# Calculated mean nearest-neighbour distance and density for crystals that contain sulfur

The table lists 9 crystals that contain sulfur. For each, it gives the mean nearest-neighbour distance and density. All values were calculated with PBE+D3(BJ) in VASP.

| crystal | structure | mean nearest-neighbour distance (Å) | density (g/cm³) |
|---|---|---|---|
| TiSO | P-4m2 | 2.06 | 3.06 |
| W2Mo2SeS7 | Cm | 2.41 | 6.76 |
| WMoSe2S2 | R3m | 2.45 | 7.50 |
| Ta3WSeS7 | P3m1 | 2.46 | 7.57 |
| AlGa2In3Se4S2 | Cm | 2.50 | 4.79 |
| Mo4Te3Se3S2 | P3m1 | 2.54 | 7.17 |
| Nb2W2Se7S | P3m1 | 2.54 | 7.82 |
| Al2In4Se3S3 | Cm | 2.55 | 4.98 |
| Bi2Sb2TeSe2S3 | Pm | 2.80 | 6.48 |

The density and the mean nearest-neighbour distance show no clear relation in this table. Averages help here. The 4 crystals that contain tungsten reach a mean density of 7.41 g/cm³. The rest give a mean of 5.30 g/cm³. Among these crystals, Nb2W2Se7S has the highest density. TiSO has the lowest one.